**Computed Fermi velocity and density of states near the Fermi level for a set of crystals that contain palladium**

Listed below are the Fermi velocity and density of states near the Fermi level of 7 crystals that contain palladium, as obtained from calculations at the AM05 level with ABINIT 10.8.3. The calculations were performed on structures that had been relaxed with PBEsol beforehand. The mean atomic mass requires no calculation of the kind reported here, since it is fixed by the chemical formula.

```
crystal,structure,mean Fermi velocity (×10⁵ m/s),mean atomic mass (u),DOS within 0.2 eV of the Fermi level (states/eV per atom)
InPd3,I4/mmm,6.034,108.5,0.44
Li2InPd,F-43m,8.872,58.8,0.37
Li2AlPd,F-43m,8.470,36.8,0.37
TiPd3,I4/mmm,3.449,91.8,0.54
Li2GaPd,F-43m,8.615,47.5,0.36
Li2PdSb,F-43m,8.164,60.5,0.31
VPd3,I4/mmm,2.854,92.6,0.85
```

- In the majority of cases, the crystals of higher Fermi velocity are those of lower density of states near the Fermi level.
- Li2InPd and Li2PdSb go against this tendency. Li2InPd has the higher Fermi velocity of the two (8.872 ×10⁵ m/s against 8.164 ×10⁵ m/s). Yet its density of states near the Fermi level is higher: 0.37 states/eV per atom against 0.31 states/eV per atom.
- In the sequence Li2AlPd 0.37 states/eV per atom, Li2GaPd 0.36 states/eV per atom, Li2InPd 0.37 states/eV per atom, only one element changes, descending one group of the periodic table, and the density of states near the Fermi level rises at some steps and falls at others.
- The mean density of states near the Fermi level is 0.35 states/eV per atom for the 4 entries that contain lithium and 0.61 states/eV per atom for all other entries.
- Of all entries, VPd3 has the highest density of states near the Fermi level and Li2PdSb the lowest density of states near the Fermi level, at 0.85 states/eV per atom and 0.31 states/eV per atom respectively.